Crystals that contain yttrium and their calculated mean nearest-neighbour distance and elastic constant C44

Gathered in the table are 13 crystals that contain yttrium, together with their mean nearest-neighbour distance and elastic constant C44 as calculated with CP2K 2026.2 using rev-vdW-DF2. The mean atomic mass requires no calculation, since it is fixed by the formula of each crystal.

```
crystal,structure,mean atomic mass (u),mean nearest-neighbour distance (Å),C44 (GPa)
YAl2InN4,P-42m,39.21,2.009,61.16
YAlN2,R-3m,35.98,2.218,99.47
YGaN2,R-3m,46.66,2.276,55.34
YN,rock salt,51.46,2.449,124.02
YP,rock salt,59.94,2.828,48.24
CaYAsS,P4/mmm,58.99,2.875,40.00
YAs,rock salt,81.91,2.906,39.83
YAuSn,half-Heusler,134.86,2.912,45.48
YAl2,cubic Laves,47.62,2.940,53.70
YZn,CsCl type,77.14,3.082,43.65
YCd3,Fm-3m,106.53,3.097,35.57
YSb,rock salt,105.33,3.099,25.30
Li3Y,Fm-3m,27.43,3.123,4.82
```

- Taken together, the entries show the elastic constant C44 falling as the mean nearest-neighbour distance grows in most cases, so that a larger mean nearest-neighbour distance mostly goes with a lower elastic constant C44.
- One departure from the trend concerns YAl2 and CaYAsS. Although the mean nearest-neighbour distance of YAl2 is larger, at 2.940 Å compared with 2.875 Å, its elastic constant C44 is higher, 53.70 GPa against 40.00 GPa.
- At one end of the range of elastic constants C44 stands YN with 124.02 GPa, at the other Li3Y with 4.82 GPa.
- The 4 crystals that contain nitrogen have a mean elastic constant C44 of 85.00 GPa, compared with 37.40 GPa for the remainder.
- The elastic constant C44 drops at each step through YN 124.02 GPa, YP 48.24 GPa, YAs 39.83 GPa, YSb 25.30 GPa, a series in which only one element moves down its group.